Listed below are 9 crystals that contain aluminium with their Fermi velocity, formation energy and mean nearest-neighbour distance, as computed with PBE in VASP.

| crystal | structure | mean Fermi velocity (×10⁵ m/s) | formation energy (eV/atom) | mean nearest-neighbour distance (Å) |
|---|---|---|---|---|
| AlWCO | P3m1 | 3.11 | -0.6815 | 1.9237 |
| Al3Ag | C2/m | 11.16 | 0.0059 | 2.8530 |
| AlAg | P3m1 | 8.32 | -0.0352 | 2.7617 |
| TiAl2Ir | I4/mmm | 2.74 | -0.6072 | 2.6804 |
| InAlSb2 | R-3m | 7.55 | 0.0234 | 2.9277 |
| ZrHfAlPt | F-43m | 2.34 | -0.3662 | 2.8707 |
| AlCo3 | P-3m1 | 2.48 | -0.0572 | 2.4736 |
| TiAl2Co | R3m | 2.13 | -0.1310 | 2.5602 |
| AlIn | P4/mmm | 14.56 | 0.1721 | 3.1208 |

Where the mean nearest-neighbour distance is larger, the formation energy is mostly higher too. Contrary to this tendency, the formation energy of TiAl2Ir (-0.6072 eV/atom) is lower than that of AlCo3 (-0.0572 eV/atom), even though the mean nearest-neighbour distance of TiAl2Ir (2.6804 Å) is larger than that of AlCo3 (2.4736 Å). The mean nearest-neighbour distance ranges from 1.9237 Å for AlWCO to 3.1208 Å for AlIn. Although their mean nearest-neighbour distance is almost equal, 2.8530 Å for Al3Ag and 2.8707 Å for ZrHfAlPt, the two differ clearly in formation energy: 0.0059 eV/atom against -0.3662 eV/atom.